This table collects net spin moment per atom and density of states near the Fermi level for 6 crystals that contain lanthanum, each calculated with PW91 in SIESTA. Before these calculations, all structures had been relaxed with PBE.

```
crystal,net moment per atom (μB),DOS within 0.2 eV of the Fermi level (states/eV per atom)
La2MnCoSi2 (P-4m2),0.157,0.90
La2TiFeO6 (P4/mmm),0.333,0.30
Ba2LaIrO6 (Fm-3m),0.200,0.36
La2AlCo2As (P4mm),0.160,0.65
La2CoO4 (I4/mmm),0.294,0.47
La2NiS4 (I4/mmm),0.124,0.67
```

- La2TiFeO6 and La2NiS4 mark the two ends of the range in net spin moment per atom, with 0.333 μB and 0.124 μB.
- Crystals with a larger net spin moment per atom mostly have a lower density of states near the Fermi level.
- Compare La2MnCoSi2 with La2NiS4. La2MnCoSi2 has the larger net spin moment per atom, 0.157 μB against 0.124 μB, and still its density of states near the Fermi level of 0.90 states/eV per atom is higher than the 0.67 states/eV per atom of La2NiS4.
- The net spin moment per atom barely separates La2MnCoSi2 (0.157 μB) from La2AlCo2As (0.160 μB), whereas the density of states near the Fermi level does: 0.90 states/eV per atom against 0.65 states/eV per atom.